The table below lists the effective electron mass and band gap of 12 sheets that contain selenium, calculated with r2SCAN in VASP. For the structure relaxation, r2SCAN+D3(BJ) was used, which is not the method behind the values shown here.

| crystal | form | electron mass (mₑ) | band gap (eV) |
|---|---|---|---|
| BiSbTe2Se | 3 layers | 0.10 | 0.55 |
| Bi2Te2Se | single layer | 0.11 | 1.16 |
| GaInTeSe | 2 layers | 0.15 | 1.44 |
| InSe | 4 layers | 0.31 | 1.67 |
| GaSe | 2 layers | 0.33 | 1.72 |
| W2Se3S | single layer | 0.35 | 1.74 |
| Hf3SeS5 | single layer | 0.43 | 1.52 |
| ZrSeS | 3 layers | 0.49 | 0.92 |
| WMoTeSe3 | 2 layers | 0.51 | 1.06 |
| MoTeSe | 2 layers | 0.58 | 0.74 |
| Mo2TeSe2S | 2 layers | 0.63 | 1.34 |
| MoSe2 | 3 layers | 0.63 | 1.17 |

The 4 crystals that contain molybdenum have a mean effective electron mass of 0.59 mₑ, the others one of 0.28 mₑ. The effective electron mass and the band gap vary here without any evident relation to each other.